Crystals of space group P-43m: static permittivity, formation energy and electronic permittivity

Calculated values of static permittivity, formation energy and electronic permittivity are given below for 8 crystals of space group P-43m. All were obtained with PBEsol using the unnamed code.

```
crystal   static relative permittivity  formation energy (eV/atom)  electronic relative permittivity
Zn3BeS4                              9                     −0.8832                             5.911
Zn3CdS4                              9                     −0.7692                             6.188
Hf3SnO8                             34                     −3.0560                             5.203
ZrHf3O8                             35                     −3.5048                             5.351
Mg3ZnTe4                             9                     −0.7057                             6.340
Hf3TiO8                             31                     −3.4253                             5.557
Hg3PbS4                             17                     −0.2044                             8.838
Be4Se3O                             10                     −1.0540                             6.162
```

Where the formation energy is higher, the electronic permittivity is, as a rule, higher too. This tendency is not followed by Zn3BeS4 and Be4Se3O. Although Zn3BeS4 has the higher formation energy (−0.8832 eV/atom against −1.0540 eV/atom), its electronic permittivity is lower (5.911 against 6.162).